**Crystals that contain platinum: formation energies**

The table lists the formation energies of 9 crystals that contain platinum, calculated with PBEsol in CP2K. Unlike the other columns, the mean atomic mass is not a result of the calculations but of the formula.

| crystal | structure | mean atomic mass (u) | formation energy (eV/atom) |
|---|---|---|---|
| AgAuPt | C2/c | 166.6 | 0.021 |
| Ag3Pt | Cu3Au type | 129.7 | 0.035 |
| CoPtRu2Si8 | R-3m | 56.7 | -0.416 |
| Pt2SiGe | P2_1/c | 122.7 | -0.615 |
| NiPtSi | half-Heusler | 94.0 | -0.178 |
| PtRu3 | Pmm2 | 124.6 | 0.033 |
| NiPtMo2 | Pmm2 | 111.4 | -0.192 |
| Ti4ZnPt | C2/m | 75.3 | -0.454 |
| Al6Co3PtRu2 | P4/mmm | 61.3 | -0.646 |

The highest formation energy belongs to Ag3Pt, at 0.035 eV/atom. The lowest belongs to Al6Co3PtRu2, at -0.646 eV/atom. The formation energy tends to be higher where the mean atomic mass is higher. Pt2SiGe and CoPtRu2Si8 go against this. Pt2SiGe has the higher mean atomic mass (122.7 u against 56.7 u), yet its formation energy is lower: -0.615 eV/atom against -0.416 eV/atom. The mean atomic mass of Pt2SiGe, 122.7 u, is close to that of PtRu3, 124.6 u. Their formation energies, -0.615 eV/atom and 0.033 eV/atom, are not.